We calculated the minimum optical phonon frequency and maximum zone-centre phonon frequency without LO shift of 8 crystals that contain platinum with PET-OMAD-S, using UPET. The table collects the results. The mean atomic mass is not a calculated result. It follows from the formula.

```
crystal       structure  min. optical phonon at Γ (cm⁻¹)  max. phonon at Γ, no LO shift (cm⁻¹)  mean atomic mass (u)
Co3PtSi4             R3                            116.2                                   404                 60.53
LiMg2Pt        P6_3/mmc                             64.0                                   434                 62.66
Ba2NiPtS6          P3m1                             29.0                                   344                 72.08
Ti3Pt             Pm-3n                            121.8                                   312                 84.67
LiGaAgPt          F-43m                            134.0                                   350                 94.90
Mg2HgPt        P6_3/mmc                            -26.5                                   330                111.07
Pt2Sb3         P6_3/mmc                             24.8                                   158                151.09
InTlPt     half-Heusler                            108.0                                   126                171.43
```

The maximum zone-centre phonon frequency without LO shift ranges from 126 cm⁻¹ for InTlPt up to 434 cm⁻¹ for LiMg2Pt. Crystals with a higher mean atomic mass mostly have a lower maximum zone-centre phonon frequency without LO shift. LiMg2Pt and Co3PtSi4 go against this. LiMg2Pt has the higher mean atomic mass, 62.66 u to 60.53 u, while its maximum zone-centre phonon frequency without LO shift of 434 cm⁻¹ is higher than the 404 cm⁻¹ of Co3PtSi4.

The negative entries in the phonon table are not errors. They stand for imaginary frequencies, and an imaginary frequency means the structure is not stable in the form given.